### Crystals that contain vanadium: elastic constant C13, transverse speed of sound and maximum zone-centre phonon frequency without LO shift

UPET 0.3.1 calculations with PET-OMat-S gave the elastic constant C13, transverse speed of sound and maximum zone-centre phonon frequency without LO shift of the 11 crystals that contain vanadium in the table.

```
crystal	C13 (GPa)	transverse speed of sound (km/s)	max. phonon at Γ, no LO shift (cm⁻¹)
VCrMo4N6 (P3m1)	222.58	5.027	587.4
TaVMoC2 (R3m)	179.21	3.558	664.0
TiV3W8 (P-4m2)	174.76	2.314	303.9
Nb3V3Mn2 (R3m)	172.18	2.396	273.9
TaVFe2 (P4/mmm)	167.65	2.603	289.9
ZrVN2 (P-6m2)	156.23	4.060	665.1
Ta2Nb2VN5 (P-6m2)	146.51	4.490	658.0
V4MoAs4C (P3m1)	137.06	3.722	521.6
HfVCu2O4 (P4/mmm)	132.47	2.204	409.0
ZrVC2 (P4/mmm)	107.03	5.138	697.7
V2MnCoSb2 (R3m)	84.66	2.801	293.4
```

In this table, a higher transverse speed of sound usually comes with a higher maximum zone-centre phonon frequency without LO shift. The tendency fails for TaVFe2 compared with HfVCu2O4. Its transverse speed of sound is higher (2.603 km/s against 2.204 km/s), but its maximum zone-centre phonon frequency without LO shift is lower (289.9 cm⁻¹ against 409.0 cm⁻¹).